This page collects calculated distance to the site's neighbours and change in volume per atom for 10 point defects in crystals that contain sodium. The calculations used r2SCAN in VASP.

| crystal | crystal structure | defect | mean distance to neighbours (Å) | change in volume (%) |
|---|---|---|---|---|
| KNa2BN2 | I4/mmm | Cu-doped, cell of 30 atoms | 2.2099 | 0.9 |
| Na3P | P6_3/mmc | Te-doped, cell of 24 atoms | 3.2398 | 6.2 |
| NaLuS2 | R-3m | N-doped, cell of 28 atoms | 2.6868 | -2.1 |
| Na2LiF4 | spinel | 25% In | 2.0941 | 0.1 |
| NaBiO3 | R-3 | Mg-doped, cell of 30 atoms | 2.1724 | -2.2 |
| Na2CO3 | C2/m | 25% B | 1.3556 | 1.1 |
| NaAgCl2 | P3m1 | 16.7% Cd | 3.0103 | 1.8 |
| NaMo3Se3 | P6_3/m | Ca-doped, cell of 28 atoms | 3.3518 | -1.7 |
| Na3Sb | P6_3/mmc | Bi-doped, cell of 24 atoms | 3.3300 | 0.6 |
| NaO | P-62m | F-doped, cell of 36 atoms | 2.2744 | 0.8 |

The table shows no clear link between distance to the site's neighbours and change in volume per atom. Of all entries, Ca-doped NaMo3Se3 has the largest distance to the site's neighbours, 3.3518 Å. Na2CO3 with 25% B has the smallest one, 1.3556 Å.